**Computed density of states near the Fermi level and net spin moment per atom across films that contain manganese**

The table below lists the density of states near the Fermi level and net spin moment per atom of 17 films that contain manganese, all calculated with PBE in VASP 6.6.1.

```
crystal,crystal structure,film,DOS within 0.2 eV of the Fermi level (states/eV per atom),net moment per atom (μB)
MnO2(100),rutile,11.1 Å,0.2,1.000
MnTe2(001),–,"8 Å, Mn at the surface",0.4,1.018
MnZnPd2(110),Pmmm,4.5 Å,0.4,1.135
TaMnSi4(100),C2/m,15.6 Å,0.5,0.181
MnB2(11-20),P6/mmm,4.5 Å,0.5,0.684
NaMnP(100),P4/nmm,9.4 Å,0.5,0.636
MnAl2Ni(110),P4/mmm,9.9 Å,0.6,0.638
MnZn3(111),Cu3Au type,6.6 Å,0.6,0.915
Mn2AlAs(100),P2_1,4.7 Å,0.6,1.487
Mn2CoO3(110),–,"9 Å, Co at the surface",0.6,1.879
MnCoP(010),Pnma,6.9 Å,0.7,1.006
CaMnSi(100),P4/nmm,5.9 Å,0.7,0.701
MnCu(11-20),R-3m,7.7 Å,0.8,1.736
NbMn2Al(110),Heusler,4.2 Å,0.8,0.868
MnAlGe(100),P4/nmm,5.8 Å,0.8,0.877
MnMo(100),Cmmm,7.8 Å,1.1,0.993
Mn3Si(110),Fm-3m,6.0 Å,1.2,1.076
```

Set side by side, the densities of states near the Fermi level and net spin moments per atom in the table do not follow each other in any obvious way.